A table of crystals of space group Cm that contain silicon with their Poisson's ratio, density and mean nearest-neighbour distance

The table lists 11 crystals of space group Cm that contain silicon with their Poisson's ratio, density and mean nearest-neighbour distance, calculated with SevenNet-0 in SevenNet. Calculations of this kind do not show whether all of these crystals can be made. Some of them exist only on paper.

| crystal | Poisson's ratio | density (g/cm³) | mean nearest-neighbour distance (Å) |
|---|---|---|---|
| Au2HgSiTe3S | 0.42 | 7.4 | 2.474 |
| W2MoSi5Ge | 0.37 | 8.9 | 2.618 |
| Cu2HgSiTe3S | 0.37 | 6.0 | 2.431 |
| HfTiNb2Si8 | 0.36 | 5.7 | 2.530 |
| Si2Sn3 | 0.35 | 4.7 | 2.546 |
| La2SiGeO7 | 0.35 | 4.7 | 1.825 |
| Y2SiGeO7 | 0.33 | 4.2 | 1.796 |
| Sc2SiGeO7 | 0.32 | 3.7 | 1.764 |
| Si7Ge4C | 0.32 | 3.6 | 2.248 |
| Al2GaInSiO8 | 0.30 | 4.7 | 1.852 |
| Mg2SiGeO6 | 0.24 | 3.8 | 1.763 |

Comparing any two crystals, the one with the higher density usually has the higher Poisson's ratio too. The tendency does not hold for Al2GaInSiO8 and Y2SiGeO7. Although Al2GaInSiO8 has the higher density, 4.7 g/cm³ compared with 4.2 g/cm³, its Poisson's ratio of 0.30 is lower than the 0.33 of Y2SiGeO7. Another exception is Mg2SiGeO6 compared with Si7Ge4C. Although Mg2SiGeO6 has the higher density, 3.8 g/cm³ against 3.6 g/cm³ for Si7Ge4C, it has a lower Poisson's ratio: 0.24 against 0.32. One element descends its group in the series Sc2SiGeO7 0.32, Y2SiGeO7 0.33, La2SiGeO7 0.35, and the Poisson's ratio becomes larger at each step.